Table of minimum direct gap, volume per atom and formation energy for crystals that contain hafnium

For 9 crystals that contain hafnium I have put together the minimum direct gap, volume per atom and formation energy below. None of these numbers are measured. They come from PBE calculations run in CP2K.

| crystal | structure | minimum direct gap (eV) | volume per atom (Å³) | formation energy (eV/atom) |
|---|---|---|---|---|
| Hf2SN2 | P-3m1 | 2.0 | 14.22 | −1.881 |
| HfTi2Pb3O9 | Pmm2 | 2.4 | 13.93 | −2.377 |
| KHf2BiO6 | Fm-3m | 0.8 | 13.90 | −2.563 |
| NaLaZrHfO6 | I-4 | 3.9 | 13.56 | −3.226 |
| Hf3SiO8 | Cmmm | 2.8 | 11.29 | −3.244 |
| Sr3ZrHfO7 | I4mm | 3.6 | 15.17 | −3.245 |
| Zr2HfTiO8 | P-42m | 3.4 | 11.05 | −3.350 |
| ZrHf4O10 | C2/m | 3.8 | 10.87 | −3.505 |
| Y2Hf2O7 | C2/m | 4.6 | 16.34 | −3.554 |

The minimum direct gap and the formation energy mostly move in opposite directions here, with a larger minimum direct gap usually meaning a lower formation energy. An example that does not fit is NaLaZrHfO6, whose minimum direct gap of 3.9 eV is larger than the 3.4 eV of Zr2HfTiO8, while its formation energy, at −3.226 eV/atom, is higher than the −3.350 eV/atom of Zr2HfTiO8.